We calculated the density and lattice parameter a of 8 crystals of space group P3m1 at the revPBE level with ABINIT 10.8.3. The values are listed in the table below. The mean atomic mass is fixed by the chemical formula and is therefore not a result of the calculations.

| crystal | density (g/cm³) | mean atomic mass (u) | a (Å) |
|---|---|---|---|
| MgGeN2 | 4.13 | 31 | 3.266 |
| Si3Sn | 3.47 | 51 | 4.072 |
| MgSiN2 | 2.96 | 20 | 3.121 |
| ScGaN2 | 4.41 | 36 | 3.407 |
| GaAlN2 | 4.56 | 31 | 3.185 |
| YGaN2 | 5.02 | 47 | 3.584 |
| GaInN2 | 6.22 | 53 | 3.423 |
| MgSnN2 | 4.81 | 43 | 3.477 |

Across the table, the lattice parameter a is largest for Si3Sn (4.072 Å) and smallest for MgSiN2 (3.121 Å). The lattice parameter a and the mean atomic mass are positively correlated in this set, in that a larger lattice parameter a usually goes together with a higher mean atomic mass. A comparison of YGaN2 and GaInN2 runs against this tendency. YGaN2 has the larger lattice parameter a of the two (3.584 Å against 3.423 Å), while its mean atomic mass (47 u) is lower than that of GaInN2 (53 u). Replacing one element by the one below it in the same group raises the lattice parameter a at every step: MgSiN2 3.121 Å, MgGeN2 3.266 Å, MgSnN2 3.477 Å.